### Density and lattice parameter a of crystals of space group P3m1 that contain arsenic

The density and lattice parameter a were calculated for 12 crystals of space group P3m1 that contain arsenic. The method is CHGNet 0.3.0. The program is the chgnet package. The mean atomic mass comes from the formula, not from the calculations.

| crystal | density (g/cm³) | mean atomic mass (u) | a (Å) |
|---|---|---|---|
| Cd2AsCl | 4.45 | 83.8 | 4.52 |
| Ga2InAs2P | 4.94 | 72.5 | 4.04 |
| Al2GaAs3 | 4.08 | 58.1 | 4.03 |
| AlIn3As3N | 5.24 | 76.3 | 3.99 |
| Ga3As2P | 4.78 | 65.0 | 3.98 |
| Al5GaAs3P3 | 3.28 | 43.5 | 3.94 |
| Ga2AsP | 4.61 | 61.3 | 3.94 |
| Ga2BAs3 | 5.21 | 62.5 | 3.74 |
| Al2BAs3 | 4.04 | 48.3 | 3.72 |
| AlBAs2 | 4.32 | 46.9 | 3.60 |
| GaBAs2 | 5.28 | 57.6 | 3.60 |
| VMnAsP | 6.38 | 52.9 | 3.20 |

The largest value of the lattice parameter a is 4.52 Å, for Cd2AsCl. The smallest is 3.20 Å, for VMnAsP. The lattice parameter a and the mean atomic mass tend to rise together. A larger lattice parameter a mostly goes with a higher mean atomic mass.

Compare Al5GaAs3P3 and GaBAs2. Al5GaAs3P3 has a larger lattice parameter a, 3.94 Å against 3.60 Å. Yet its mean atomic mass is lower, 43.5 u against 57.6 u. The 4 crystals that contain boron have a mean lattice parameter a of 3.67 Å. The others have a mean of 3.96 Å.